## Sheets that contain hafnium and their calculated minimum direct gap, electron affinity, ionisation energy and energy above the bulk

The table below lists the minimum direct gap, electron affinity, ionisation energy and energy above the bulk of 7 sheets that contain hafnium, all of which were calculated with rev-vdW-DF2 in CP2K 2026.2.

| crystal | form | minimum direct gap (eV) | electron affinity (eV) | ionisation energy (eV) | energy above the bulk (J/m²) |
|---|---|---|---|---|---|
| HfS2 | 4 layers | 1.9 | 5.425 | 6.6 | 0.368 |
| ZrHfS4 | 2 layers | 1.1 | 5.536 | 6.6 | 0.427 |
| HfPtS4 | single layer | 1.1 | 5.268 | 6.1 | 0.396 |
| ZrHfO4 | single layer | 4.7 | 3.657 | 8.2 | 0.290 |
| ZrHfSe4 | 2 layers | 0.4 | 5.352 | 5.8 | 0.365 |
| HfTiN2Cl2 | 2 layers | 1.2 | 5.448 | 6.6 | 0.244 |
| ZrHf3S8 | 2 layers | 1.1 | 5.483 | 6.6 | 0.437 |

The table suggests that a larger minimum direct gap goes, more often than not, with a higher ionisation energy. Of all the entries, ZrHfO4 shows the largest minimum direct gap, namely 4.7 eV, and ZrHfSe4 the smallest, namely 0.4 eV.